### Table of density and mean nearest-neighbour distance for crystals that contain titanium

For 11 crystals that contain titanium, the density and mean nearest-neighbour distance were calculated with PBEsol in GPAW and are given below. The mean atomic mass follows directly from the composition and is not a calculated quantity.

| crystal | structure | mean atomic mass (u) | density (g/cm³) | mean nearest-neighbour distance (Å) |
|---|---|---|---|---|
| Ti4PdPt3Sn4 | P-43m | 113.16 | 9.7 | 2.6462 |
| Ti3Au | Pm-3n | 85.14 | 8.8 | 2.5973 |
| ZrTiSi2 | P2_1/m | 48.82 | 5.1 | 2.5298 |
| TiWSi2 | R-3m | 71.97 | 7.6 | 2.5002 |
| TiNb2CoCu6 | P4mm | 67.39 | 8.6 | 2.4857 |
| TiCoAs | half-Heusler | 60.57 | 7.1 | 2.4010 |
| Hf3TiB4 | Cmmm | 78.32 | 9.8 | 2.3323 |
| Ti4AlBiC2 | P-6m2 | 56.43 | 6.4 | 2.3229 |
| Ti4ZnGaC2 | P-6m2 | 43.82 | 5.4 | 2.2755 |
| SrHfTiPbO6 | F-43m | 61.72 | 7.9 | 2.1400 |
| ZrTiPb2O6 | P4/mmm | 64.95 | 8.2 | 2.1399 |

Of all entries, the density is highest for Hf3TiB4, at 9.8 g/cm³, and lowest for ZrTiSi2, at 5.1 g/cm³. Where the mean atomic mass is higher, the density is usually higher too. Compare TiWSi2 and ZrTiPb2O6: mean atomic mass 71.97 u and 64.95 u, density 7.6 g/cm³ and 8.2 g/cm³. Despite the higher mean atomic mass, TiWSi2 has the lower density. For TiWSi2, the heavier atoms are more than offset by the larger volume per atom (15.7 Å³ against 13.1 Å³ for ZrTiPb2O6). As a result TiWSi2 has the lower density.